**Table of distance to the site's neighbours, density of states near the Fermi level and change in volume per atom for point defects in crystals that contain molybdenum**

Using CP2K 2026.2 with LDA, I obtained the distance to the site's neighbours, density of states near the Fermi level and change in volume per atom of 9 point defects in crystals that contain molybdenum, listed in the table below.

| crystal | crystal structure | defect | mean distance to neighbours (Å) | DOS within 0.4 eV of the Fermi level (states/eV per atom) | change in volume (%) |
|---|---|---|---|---|---|
| CrMoC2 | P6_3/mmc | 25% Co | 1.9858 | 0.55 | -0.54 |
| TiMoSe2S2 | P3m1 | P-doped, cell of 24 atoms | 2.3804 | 0.30 | -0.30 |
| MoP | WC type | 5.56% S | 2.4229 | 0.36 | -0.02 |
| TiMoSe4 | P-6m2 | 25% As | 2.5031 | 0.64 | -1.68 |
| MoPI | P6_3mc | 25% Se | 2.5374 | 0.36 | -2.49 |
| Mo5Ge3 | I4/mcm | 8.33% As | 2.6097 | 0.64 | 0.06 |
| ZrMo3Te8 | Pm | Bi-doped, cell of 24 atoms | 2.9021 | 0.48 | 0.48 |
| Mo4Te5Se3 | Pm | 25% In | 2.9274 | 0.48 | 4.02 |
| Mo3Sb7 | Im-3m | 3.57% Sn | 2.9362 | 0.85 | 0.08 |

As a rule, though with some exceptions, I find a larger distance to the site's neighbours for crystals whose change in volume per atom is larger. This does not hold for P-doped TiMoSe2S2 and MoPI with 25% Se. Although the change in volume per atom of P-doped TiMoSe2S2 is larger (-0.30 % compared with -2.49 %), its distance to the site's neighbours of 2.3804 Å is smaller than the 2.5374 Å of MoPI with 25% Se. I obtain the largest change in volume per atom for Mo4Te5Se3 with 25% In, with 4.02 %, and the smallest for MoPI with 25% Se, with -2.49 %.